Calculated formation energy, minimum direct gap and effective electron mass of crystals that contain silicon

Calculations with BLYP in VASP provided the formation energy, minimum direct gap and effective electron mass of 6 crystals that contain silicon, which are listed in the table below.

\begin{tabular}{lrrr}
\hline
crystal & formation energy (eV/atom) & minimum direct gap (eV) & electron mass (mₑ) \\
\hline
TiSiC2 (P-4m2) & -0.20 & 0.5 & 0.5 \\
ZrSiC2 (R3m) & -0.13 & 1.1 & 0.5 \\
HfSiC2 (R3m) & -0.18 & 1.4 & 0.6 \\
TiSiC2 (R3m) & -0.24 & 1.4 & 0.7 \\
Zr3Si3N8 (R-3m) & -0.88 & 1.6 & 0.6 \\
GeSiC2 (R3m) & 0.09 & 3.0 & 0.3 \\
\hline
\end{tabular}

In general, a higher formation energy goes with a smaller effective electron mass, although the trend is not strict. One counterexample is HfSiC2, whose formation energy of -0.18 eV/atom is higher than that of TiSiC2 (P-4m2) (-0.20 eV/atom). Its effective electron mass of 0.6 mₑ is nevertheless larger than the 0.5 mₑ found for TiSiC2 (P-4m2).